### Comparing surface energy, work function and density of states near the Fermi level across films with (11-20) faces that contain nitrogen

The following table covers 18 films with (11-20) faces that contain nitrogen. It shows their calculated surface energy, work function and density of states near the Fermi level, obtained with PBEsol in the unnamed plane-wave code.

```
crystal	crystal structure	film	surface energy (J/m²)	work function (eV)	DOS within 0.2 eV of the Fermi level (states/eV per atom)
AlGaPN(11-20)	R3m	5.1 Å	0.8	4.57	0.34
Zr3NbC2N2(11-20)	R-3m	8.1 Å	3.2	3.07	0.37
TaNbN2(11-20)	P-6m2	8.9 Å	2.9	4.06	0.37
Zr2CN(11-20)	R-3m	9.8 Å	3.3	3.14	0.40
Ti3AlN4(11-20)	P3m1	6.4 Å	1.8	3.42	0.42
Ti3NbCN3(11-20)	R3m	6.0 Å	3.1	3.58	0.48
YNbN2(11-20)	P6_3/mmc	7.9 Å	2.6	3.15	0.49
ZrTi2NbN4(11-20)	R3m	7.7 Å	2.8	3.19	0.51
Zr2Hf2CN3(11-20)	R3m	4.8 Å	3.3	3.40	0.55
Ti2CN(11-20)	R-3m	6.0 Å	3.5	3.78	0.55
ZrCrCN(11-20)	P3m1	9.1 Å	1.3	3.00	0.59
ZrHfTiN3(11-20)	P3m1	4.7 Å	3.0	3.30	0.62
TaNbN(11-20)	P3m1	7.7 Å	3.0	3.69	0.62
ZrMoN2(11-20)	P-6m2	4.5 Å	1.9	3.55	0.63
ScCu2N2Cl(11-20)	P-6m2	9.5 Å	0.6	4.70	0.73
HfWN2(11-20)	P-6m2	4.4 Å	2.8	4.06	0.78
HfMoN2(11-20)	P-6m2	5.9 Å	1.9	3.97	0.90
Ti6NO2(11-20)	P-31m	5.1 Å	2.8	3.48	1.53
```

Of all the crystals here, Ti6NO2(11-20) has the highest density of states near the Fermi level, with 1.53 states/eV per atom. The lowest density of states near the Fermi level is found for AlGaPN(11-20), with 0.34 states/eV per atom. The work function and the density of states near the Fermi level show no clear relation in this table. Ti3AlN4(11-20) has a work function of 3.42 eV and Ti6NO2(11-20) one of 3.48 eV, so the two are nearly equal in this respect. Their density of states near the Fermi level tells a different story: 0.42 states/eV per atom for Ti3AlN4(11-20), 1.53 states/eV per atom for Ti6NO2(11-20).